Using VASP with PBEsol, we obtained the mean nearest-neighbour distance, shear modulus, elastic constant C12 and longitudinal speed of sound of 11 crystals of two elements, listed below.

| crystal | mean nearest-neighbour distance (Å) | shear modulus (GPa) | C12 (GPa) | longitudinal speed of sound (km/s) |
|---|---|---|---|---|
| BaMg2 (P6_3/mmc) | 3.3764 | 14.5 | 14.72 | 3.7 |
| GeS (R3m) | 2.5573 | 38.6 | 29.06 | 4.8 |
| PtTe (P4_2/mmc) | 2.5922 | 15.6 | 35.89 | 3.4 |
| Cd2C (antifluorite) | 2.5088 | 38.7 | 51.04 | 4.3 |
| RhTe2 (Pa-3) | 2.6520 | 57.4 | 65.56 | 4.6 |
| Au2S (Pn-3m) | 2.2671 | 3.4 | 79.96 | 3.0 |
| Cu2Si (P-62m) | 2.4595 | 36.5 | 135.75 | 5.3 |
| TiNi3 (Cu3Au type) | 2.5158 | 106.8 | 161.18 | 6.6 |
| AlNi3 (Cu3Au type) | 2.4882 | 94.0 | 169.67 | 6.5 |
| Ir3Ge (I4/mcm) | 2.5174 | 124.5 | 212.42 | 5.0 |
| Rh7W (Fm-3m) | 2.6864 | 177.4 | 219.37 | 6.3 |

As a general tendency, the elastic constant C12 is higher in crystals whose shear modulus is higher. Compare GeS and Au2S: the shear modulus is higher for GeS (38.6 GPa against 3.4 GPa), while the elastic constant C12 of GeS is lower (29.06 GPa against 79.96 GPa). At the two ends of the elastic constant C12 range sit Rh7W, with 219.37 GPa, and BaMg2, with 14.72 GPa.